## Computed minimum direct gaps of selected crystals of space group P-3m1

For 11 crystals of space group P-3m1, the minimum direct gaps given here were calculated with PBEsol, using FLEUR MaX-R8.1. Relaxation of the crystal structures had been carried out beforehand with HSE06. The mean atomic mass in the table is not a result of the calculations but follows directly from the chemical formula.

```
crystal    mean atomic mass (u)  minimum direct gap (eV)
MgBe2N2                      14                     5.13
La2O3                        65                     3.85
LaLuAl2O6                    46                     3.63
SrCaO2                       40                     3.21
BaSrO2                       64                     2.76
MgBe2P2                      21                     2.68
MgBe2As2                     38                     2.41
Li6NCl3                      16                     2.15
Li6I3N                       44                     2.14
MgZn2P2                      43                     1.14
SrPbO2                       82                     0.94
```

The values of the mean atomic mass and of the minimum direct gap appear largely unrelated in the present selection. Among the crystals listed, MgBe2N2 has the largest minimum direct gap, at 5.13 eV, and SrPbO2 the smallest, at 0.94 eV.